Band gap, transverse speed of sound, mean nearest-neighbour distance and minimum optical phonon frequency of crystals of space group R-3m

The table below lists 7 crystals of space group R-3m with their band gap, transverse speed of sound, mean nearest-neighbour distance and minimum optical phonon frequency, all of them calculated with PBE in SIESTA.

```
crystal     band gap (eV)  transverse speed of sound (km/s)  mean nearest-neighbour distance (Å)  min. optical phonon at Γ (cm⁻¹)
ZnGeN2              0.577                              4.01                                2.114                           116.80
Sc2Al2InN5          1.432                              4.96                                2.181                           107.33
Na2Sn2O3            1.582                              2.19                                2.313                          -155.69
SrCdF4              3.976                              2.35                                2.412                            83.51
Ti2Al3              0.000                              3.98                                2.814                            89.15
CdSnS2              0.382                              2.25                                2.819                            66.63
GaInSb2             0.000                              1.43                                2.966                            60.91
```

The transverse speed of sound and the minimum optical phonon frequency go the same way on the whole, in that the higher the one, the higher the other, as a rule rather than without fail. The tendency does not hold for every pair. Sc2Al2InN5 has the higher transverse speed of sound (4.96 km/s against 4.01 km/s for ZnGeN2), yet its minimum optical phonon frequency of 107.33 cm⁻¹ is lower than that of ZnGeN2, at 116.80 cm⁻¹. With PBE, the calculated band gaps are usually smaller than the measured values. If you see a minus sign in front of a phonon frequency here, read it as an imaginary frequency. That means the structure, as it stands, is not stable.